# Sheets that contain titanium: energy above the bulk and mean nearest-neighbour distance

Here we collect 11 sheets that contain titanium and list their energy above the bulk and mean nearest-neighbour distance. All values were calculated with PBE+D3(BJ), using GPAW.

| crystal | form | energy above the bulk (J/m²) | mean nearest-neighbour distance (Å) |
|---|---|---|---|
| Zr3TiSe8 | single layer | 0.42 | 2.5581 |
| TiPdMoS6 | single layer | 0.57 | 2.3852 |
| TiCl3 | single layer | 0.23 | 2.4152 |
| Hf2TiSnS8 | single layer | 0.39 | 2.4958 |
| Zr2HfTiS8 | 2 layers | 0.39 | 2.4250 |
| ZrTiSeS5 | 2 layers | 0.43 | 2.3428 |
| Ti2AsPCl2 | single layer | 0.42 | 2.4554 |
| TiMo3Se2S6 | 2 layers | 0.63 | 2.4203 |
| Hf2TiSe6 | single layer | 0.47 | 2.6023 |
| ZrTiSe4 | single layer | 0.51 | 2.5915 |
| TiTeS | 2 layers | 0.57 | 2.5230 |

The highest energy above the bulk in the table belongs to TiMo3Se2S6, at 0.63 J/m², and the lowest to TiCl3, at 0.23 J/m². If you look for a link between mean nearest-neighbour distance and energy above the bulk in these data, you will not find a clear one.